The table below lists the density and effective electron mass of 20 crystals that contain barium, calculated with r2SCAN in VASP 6.6.1.

```
crystal        structure  density (g/cm³)  electron mass (mₑ)
Ba3HfSn2O9         P-3m1             7.56               0.316
Ba2MgB2O6           R-3m             5.06               0.853
BaMgI2F2              Cm             4.52               0.905
BaTiAl2O6         P4/mmm             5.42               1.046
BaPdO3          P6_3/mmc             6.54               1.061
Ba3GeSe4          P4/mmm             4.93               0.242
BaSrTi2O6           Pmm2             5.55               0.697
Ba2ZnB2O6           R-3m             5.52               0.458
Ba2WTeO8             I-4             5.84               0.963
BaHf2PbO6           I4mm             9.26               0.427
Ba4Y2ScSbSe10         Cm             5.12               0.504
Ba3MgO4            Pm-3m             5.41               0.294
BaCaAsI             Pmm2             3.28               0.358
BaSrZrHfO6         F-43m             6.83               0.506
Ba2TiPbO6           Pmm2             7.17               0.288
BaSrHf2O6         P4/mmm             7.97               0.484
BaSrZrHfO6          C2/c             6.89               0.579
Ba2SrWO6             R-3             6.70               0.849
BaCu2Se2          I4/mmm             6.46               0.260
Ba2TiPbO6           P4mm             7.10               0.409
```

The effective electron mass and the density vary largely independently of each other in these data. Ba3GeSe4 shows the smallest effective electron mass (0.242 mₑ), and BaPdO3 the largest (1.061 mₑ). For the 3 crystals that contain selenium, the effective electron mass averages 0.335 mₑ. The remaining crystals average 0.617 mₑ.

Whether each of these crystals can be synthesised is not something these calculations reveal, and some of them exist only on paper.